### Crystals that contain magnesium: density, mean nearest-neighbour distance and band gap

We ran AM05 calculations in SIESTA 5.4.2 on 10 crystals that contain magnesium, and the table shows the resulting density, mean nearest-neighbour distance and band gap. Note on the columns: the mean atomic mass follows from the formula alone and does not depend on the calculations.

```
crystal             density (g/cm³)  mean atomic mass (u)  mean nearest-neighbour distance (Å)  band gap (eV)
MgAu3 (Cu3Au type)            14.87                153.80                               2.8963          0.000
MgSn2Bi2 (R-3m)                7.56                135.94                               3.0703          0.000
MgCd4HgS6 (Cm)                 4.81                 72.24                               2.5176          1.274
Mg3Zn3Te2Se4 (Cm)              4.38                 70.01                               2.5244          1.722
CaMg2Sb2 (P-3m1)               3.91                 66.44                               2.9367          0.798
MgZnPI (P3m1)                  3.65                 61.89                               2.4456          1.045
Mg2TeSe (R3m)                  3.47                 63.80                               2.6565          1.825
Mg2PBr (P-6m2)                 2.65                 39.87                               2.6745          0.743
MgSiP2 (I-42d)                 2.25                 28.58                               2.3353          1.239
LiMg (CsCl type)               1.30                 15.62                               2.9632          0.000
```

Mg2TeSe and Mg2PBr match closely in mean nearest-neighbour distance (2.6565 Å versus 2.6745 Å) but are well apart in band gap, where Mg2TeSe has 1.825 eV and Mg2PBr has 0.743 eV. Crystals with a larger mean nearest-neighbour distance mostly have a smaller band gap, although the trend is not strict. The tendency does not hold for Mg2TeSe and MgZnPI. Although the mean nearest-neighbour distance of Mg2TeSe is larger (2.6565 Å against 2.4456 Å), its band gap is larger than that of MgZnPI (1.825 eV against 1.045 eV).